## Table of maximum gap near the Fermi level, substitution energy, distance to the site's neighbours and change in volume per atom for point defects in crystals that contain zirconium

For this part of the report, 10 point defects in crystals that contain zirconium were calculated with r2SCAN in VASP, and their maximum gap near the Fermi level, substitution energy, distance to the site's neighbours and change in volume per atom are given in the table.

\begin{tabular}{lrrrrrr}
\hline
crystal & crystal structure & defect & max. gap near the Fermi level (eV) & substitution energy (eV) & mean distance to neighbours (Å) & change in volume (\%) \\
\hline
ZrSnSe2S2 & Cc & Al-doped, cell of 24 atoms & 0.3 & -0.7 & 2.5267 & -2.8 \\
ZrGeO4 & I4\_1/a & Si-doped, cell of 24 atoms & 4.6 & -3.2 & 1.6646 & -1.5 \\
ZrSn3S8 & R-3m & Se-doped, cell of 24 atoms & 1.0 & 0.1 & 2.6790 & 0.9 \\
ZrCoSb & half-Heusler & Si-doped, cell of 24 atoms & 1.1 & 0.9 & 2.5591 & -1.5 \\
Sr2ZrTiO6 & I4/m & La-doped, cell of 30 atoms & 3.4 & -0.3 & 2.8146 & 0.3 \\
LiZrAlPd & F-43m & Hf-doped, cell of 32 atoms & 0.9 & 0.1 & 2.7286 & -0.3 \\
Zr3TiO8 & I-42m & Y-doped, cell of 24 atoms & 3.7 & 2.4 & 2.2495 & 2.2 \\
ZrO2 & P4\_2/nmc & Y-doped, cell of 24 atoms & 4.5 & 2.5 & 2.2786 & 2.0 \\
ZrSe2 & P2\_1/c & As-doped, cell of 24 atoms & 0.4 & 1.9 & 2.7791 & 0.0 \\
Zr2HfTiO8 & I-42m & Cl-doped, cell of 24 atoms & 3.3 & 4.2 & 2.5439 & 8.7 \\
\hline
\end{tabular}

The highest substitution energy in the table was found for Cl-doped Zr2HfTiO8, at 4.2 eV, while the lowest substitution energy was that of Si-doped ZrGeO4, at -3.2 eV. Crystals with a higher substitution energy tended to have a larger change in volume per atom as well. The trend was broken by Si-doped ZrCoSb and La-doped Sr2ZrTiO6: although the substitution energy of Si-doped ZrCoSb (0.9 eV) was higher than that of La-doped Sr2ZrTiO6 (-0.3 eV), its change in volume per atom (-1.5 %) was smaller than that of La-doped Sr2ZrTiO6 (0.3 %). For the 3 crystals that contain titanium, the mean substitution energy came to 2.1 eV, compared with 0.2 eV for all the others. The defect energies were for neutral defects, with atoms exchanged with the pure elements.